Below are 12 crystals of space group I4/mcm. Their volume per atom and density come from PBEsol calculations carried out in the unnamed plane-wave code. Only the mean atomic mass is taken from the formula. The other values are calculated.

| crystal | volume per atom (Å³) | density (g/cm³) | mean atomic mass (u) |
|---|---|---|---|
| MgO2 | 8.62 | 3.62 | 18.77 |
| SrRuO3 | 11.88 | 6.62 | 47.34 |
| SrHfO3 | 13.50 | 7.72 | 62.82 |
| W5Si3 | 14.19 | 14.68 | 125.43 |
| GaPt3 | 14.75 | 18.43 | 163.74 |
| Ta5Si3 | 15.61 | 13.15 | 123.63 |
| Ta2Si | 15.82 | 13.64 | 129.99 |
| Al2Au | 17.20 | 8.07 | 83.64 |
| Pb2Au | 25.37 | 13.34 | 203.79 |
| TlInTe2 | 31.48 | 7.58 | 143.60 |
| CsPb2Br5 | 33.46 | 5.87 | 118.35 |
| Sr | 55.77 | 2.61 | 87.62 |

GaPt3 has the highest density in the table, 18.43 g/cm³, and Sr the lowest, 2.61 g/cm³. The density and the mean atomic mass tend to rise together: a higher density usually means a higher mean atomic mass.

The tendency does not hold for SrRuO3 and Sr. Although SrRuO3 has the higher density, 6.62 g/cm³ compared with 2.61 g/cm³, its mean atomic mass of 47.34 u is lower than the 87.62 u of Sr. Although the atoms of Sr are heavier, it is the less dense of the two. Its atoms take up more room: the volume per atom is 55.77 Å³, against 11.88 Å³ for SrRuO3. Density is mean atomic mass over volume per atom, so the volume difference outweighs the mass difference. The 3 crystals that contain silicon have a mean density of 13.82 g/cm³, the others one of 8.21 g/cm³.